Computed mean nearest-neighbour distance and density of crystals that contain titanium

Using the unnamed code and HSE06, the mean nearest-neighbour distance and density were calculated for 12 crystals that contain titanium. The results are tabulated below. Of the quantities listed, the mean atomic mass is the one determined by the formula and not by the calculations.

| crystal | structure | mean nearest-neighbour distance (Å) | mean atomic mass (u) | density (g/cm³) |
|---|---|---|---|---|
| Ti3Ag | P6_3/mmc | 2.8116 | 62.87 | 6.13 |
| TiTa4Mo | C2/m | 2.7393 | 144.60 | 13.75 |
| Ti6TaCu4Mo | I4/mmm | 2.6867 | 68.19 | 7.42 |
| Ti2W2SiGe | P4mm | 2.5645 | 94.02 | 9.93 |
| TiCu4Ru | F-43m | 2.5133 | 67.19 | 8.81 |
| TiNiSi2 | Pmn2_1 | 2.3908 | 40.68 | 5.29 |
| Ti3SnC | Pm-3m | 2.2771 | 54.86 | 6.12 |
| Ti5C2N3 | P-6m2 | 2.1462 | 30.54 | 5.09 |
| HfTi2VN4 | Pmm2 | 2.1081 | 47.65 | 8.17 |
| Ti2RuMoN2 | Imm2 | 2.0595 | 53.46 | 7.80 |
| BaTiO3 | Amm2 | 2.0469 | 46.64 | 5.98 |
| TiO | P-62m | 1.9952 | 31.93 | 5.25 |

The largest mean nearest-neighbour distance in the table belongs to Ti3Ag (2.8116 Å), and the smallest to TiO (1.9952 Å). Taken as a whole, the entries with a larger mean nearest-neighbour distance also show a higher mean atomic mass in most cases. A case that does not fit is the comparison of Ti3Ag (mean nearest-neighbour distance 2.8116 Å, mean atomic mass 62.87 u) with Ti2W2SiGe (mean nearest-neighbour distance 2.5645 Å, mean atomic mass 94.02 u), where the larger mean nearest-neighbour distance is accompanied by a lower mean atomic mass.